Calculations with CHGNet 0.3.0 in the chgnet package give the mean nearest-neighbour distance and surface energy of the 18 films that contain nitrogen collected in the table.

| crystal | crystal structure | film | mean nearest-neighbour distance (Å) | surface energy (J/m²) |
|---|---|---|---|---|
| Al2In2P3N(11-20) | P3m1 | 9.6 Å | 2.289 | 0.4 |
| HfN(10-10) | NiAs type | 10.8 Å | 2.227 | 1.0 |
| HfTaN2(11-20) | P-6m2 | 9.0 Å | 2.152 | 1.1 |
| InN(10-10) | wurtzite | 12.2 Å | 2.148 | 0.6 |
| ScN(110) | rock salt | 9.6 Å | 2.133 | 1.5 |
| NbN(10-10) | NiAs type | 5.1 Å | 2.132 | 0.8 |
| Ta2N(10-10) | P-31m | 4.6 Å | 2.106 | 1.7 |
| TiN(001) | rock salt | 6.4 Å | 2.076 | 0.9 |
| Sc3AlN4(010) | C2/m | 4.6 Å | 2.057 | 1.7 |
| NbCrN(100) | P4/nmm | 6.0 Å | 2.042 | 1.6 |
| ScAlGaN3(110) | I4mm | 8.6 Å | 2.034 | 0.3 |
| Ca2VN3(001) | C2/c | 17.2 Å | 2.003 | 0.6 |
| InAlN2(010) | Pmc2_1 | 5.8 Å | 1.947 | 0.8 |
| GaAlN2(11-20) | R3m | 9.4 Å | 1.874 | 1.3 |
| Si2GeN4(010) | P2_1/m | 7.4 Å | 1.720 | 1.9 |
| Si2N2O(110) | Cmc2_1 | 4.7 Å | 1.658 | 1.6 |
| AlBN2(11-20) | P3m1 | 7.1 Å | 1.582 | 0.3 |
| AlB2N3(010) | Cc | 8.0 Å | 1.504 | 1.2 |

A similar mean nearest-neighbour distance does not mean a similar surface energy. For InN(10-10) the values are 2.148 Å and 0.6 J/m², for ScN(110) they are 2.133 Å and 1.5 J/m². Knowing the mean nearest-neighbour distance of a crystal in this table tells us little about its surface energy. Among the crystals listed, 3 contain indium. Their surface energy averages 0.6 J/m², compared with 1.2 J/m² for the others.